### Calculated net spin moment per atom and density of states near the Fermi level of films with (001) faces

The table lists the net spin moment per atom and density of states near the Fermi level of 11 films with (001) faces, calculated with AM05 in SIESTA 5.4.2. The crystal structures were relaxed beforehand with PBEsol, a different method from the one used for these values.

```
crystal        crystal structure                     film  net moment per atom (μB)  DOS within 0.2 eV of the Fermi level (states/eV per atom)
Sr2VO4(001)               I4/mmm                    6.3 Å                      0.10                                                        0.4
TiWMoSi6(001)                  –  10 Å, Ti at the surface                      0.04                                                        0.6
MnSi(001)                  P2_13                    6.7 Å                      0.84                                                        0.6
TiCr2S4(001)                C2/m                   10.6 Å                      0.40                                                        0.7
Al3Fe4(001)                    –  10 Å, Al at the surface                      1.11                                                        0.8
MnAs(001)                   Pnma                    8.9 Å                      1.07                                                        0.8
TiAu2(001)                I4/mmm                   12.7 Å                      0.11                                                        1.1
CoPt(001)                   Pmma                   13.7 Å                      1.17                                                        1.2
Fe(001)                      bcc                    7.0 Å                      2.60                                                        1.2
FeCo3(001)                  C2/c                    4.0 Å                      1.86                                                        1.3
FeCo(001)                      –   8 Å, Fe at the surface                      2.18                                                        1.4
```

Of the crystals listed, FeCo(001) has the highest density of states near the Fermi level (1.4 states/eV per atom) and Sr2VO4(001) the lowest (0.4 states/eV per atom). The density of states near the Fermi level and the net spin moment per atom tend to increase together across the table. TiAu2(001) departs from this tendency: its density of states near the Fermi level is higher than that of MnSi(001) (1.1 states/eV per atom against 0.6 states/eV per atom), yet its net spin moment per atom is smaller (0.11 μB against 0.84 μB). The 3 crystals that contain cobalt have a mean density of states near the Fermi level of 1.3 states/eV per atom, the others a mean of 0.8 states/eV per atom.